For 12 films with (11-20) faces that contain phosphorus, the work function, density of states near the Fermi level and mean nearest-neighbour distance given below were calculated with PBEsol using Quantum ESPRESSO 7.5.

| crystal | crystal structure | film | work function (eV) | DOS within 0.2 eV of the Fermi level (states/eV per atom) | mean nearest-neighbour distance (Å) |
|---|---|---|---|---|---|
| In2AsP(11-20) | R-3m | 3.9 Å | 4.7 | 0.31 | 2.5557 |
| TaP(11-20) | WC type | 16.4 Å | 4.2 | 0.37 | 2.4935 |
| W3SbP2(11-20) | – | 10 Å, Sb at the surface | 4.6 | 0.64 | 2.4840 |
| NbP(11-20) | WC type | 6.6 Å | 4.1 | 0.64 | 2.4615 |
| ZrMoP2(11-20) | P-6m2 | 6.6 Å | 3.9 | 0.72 | 2.4288 |
| MoP(11-20) | WC type | 6.4 Å | 4.6 | 0.76 | 2.3899 |
| TiP(11-20) | P6_3/mmc | 3.5 Å | 5.0 | 0.58 | 2.3737 |
| ZnSiP2(11-20) | R3m | 5.7 Å | 5.5 | 0.39 | 2.2313 |
| Nb2PC(11-20) | P6_3/mmc | 6.5 Å | 4.1 | 0.60 | 2.2193 |
| Co2PBr(11-20) | P-6m2 | 9.6 Å | 5.3 | 0.79 | 2.2112 |
| V2PC(11-20) | P6_3/mmc | 6.1 Å | 4.5 | 0.84 | 2.0646 |
| Al2PN(11-20) | R-3m | 6.3 Å | 4.4 | 0.14 | 2.0122 |

ZrMoP2(11-20) has the smallest work function (3.9 eV), and ZnSiP2(11-20) the largest (5.5 eV). The mean nearest-neighbour distance of these crystals shows no clear dependence on their work function.